# Copper-doped crystals compared by density of states near the Fermi level and substitution energy

This table gives calculated values of the density of states near the Fermi level and substitution energy for 8 copper-doped crystals, obtained with PBEsol in VASP.

| crystal | crystal structure | defect | DOS within 0.4 eV of the Fermi level (states/eV per atom) | substitution energy (eV) |
|---|---|---|---|---|
| Ni8Ge | I4/mmm | Cu-doped, cell of 27 atoms | 1.451 | 0.164 |
| V6GaSi | Pm-3 | Cu-doped, cell of 32 atoms | 1.297 | 1.157 |
| Fe2Co3Ni3 | P-4m2 | Cu-doped, cell of 32 atoms | 0.981 | 0.594 |
| Ti2Zn | I4/mmm | Cu-doped, cell of 27 atoms | 0.911 | 0.190 |
| LaZnNi | P-62m | Cu-doped, cell of 27 atoms | 0.679 | 0.294 |
| LiFeP | P4/nmm | Cu-doped, cell of 24 atoms | 0.416 | 0.853 |
| Ni3PdSi4 | Pm | Cu-doped, cell of 32 atoms | 0.288 | 1.249 |
| CoP3 | Im-3 | Cu-doped, cell of 32 atoms | 0.205 | 2.917 |

Crystals with a higher substitution energy tend to have a lower density of states near the Fermi level. Compare Cu-doped V6GaSi (substitution energy 1.157 eV, density of states near the Fermi level 1.297 states/eV per atom) with Cu-doped LaZnNi (substitution energy 0.294 eV, density of states near the Fermi level 0.679 states/eV per atom). The substitution energy is higher for Cu-doped V6GaSi, but the density of states near the Fermi level is higher, contrary to the tendency. The substitution energy is highest for Cu-doped CoP3 (2.917 eV) and lowest for Cu-doped Ni8Ge (0.164 eV). The defects carry no charge, and the atoms added or removed are exchanged with the pure elements.